Calculated distance to the site's neighbours and density of states near the Fermi level are given for 10 point defects in crystals that contain scandium. The calculations were done with PBEsol in VASP.

```
crystal  crystal structure                                            defect  mean distance to neighbours (Å)  DOS within 0.4 eV of the Fermi level (states/eV per atom)
ScN              rock salt                                          12.5% Zr                            2.231                                                      0.098
ScAgGe               P-62m                        Si-doped, cell of 27 atoms                            2.744                                                      0.246
LaScAl4               Pmma                        Si-doped, cell of 24 atoms                            2.705                                                      0.539
ScNi                P4/mmm   6.25% Pt, +3% biaxial strain in the (001) plane                            2.943                                                      0.718
YSc2N3               P-3m1                        Ti-doped, cell of 36 atoms                            2.179                                                      0.072
ScTaN2            P6_3/mmc                         P-doped, cell of 32 atoms                            2.347                                                      0.058
ScTaH2                Pmmm  25% Bi, −0.75% biaxial strain in the (001) plane                            2.451                                                      0.462
CaScPt4              F-43m                        Sr-doped, cell of 24 atoms                            3.192                                                      0.675
Sc3ZrN4              Pm-3m                         P-doped, cell of 32 atoms                            2.408                                                      0.157
ScTiH4                R-3m                        Nb-doped, cell of 24 atoms                            1.951                                                      0.336
```

In most cases, a larger distance to the site's neighbours goes with a higher density of states near the Fermi level. Exceptions may occur. P-doped ScTaN2 is an exception. Its distance to the site's neighbours is larger than that of Nb-doped ScTiH4 (2.347 Å against 1.951 Å). Yet its density of states near the Fermi level, 0.058 states/eV per atom, is lower than that of Nb-doped ScTiH4, 0.336 states/eV per atom.

The distance to the site's neighbours is almost equal for Si-doped ScAgGe (2.744 Å) and Si-doped LaScAl4 (2.705 Å). The density of states near the Fermi level, however, is 0.246 states/eV per atom for Si-doped ScAgGe and 0.539 states/eV per atom for Si-doped LaScAl4. Of all entries, the density of states near the Fermi level of ScNi with 6.25% Pt is highest (0.718 states/eV per atom). That of P-doped ScTaN2 is lowest (0.058 states/eV per atom). The crystals that contain nitrogen number 4. A mean density of states near the Fermi level of 0.096 states/eV per atom is found for them, against 0.496 states/eV per atom for the rest.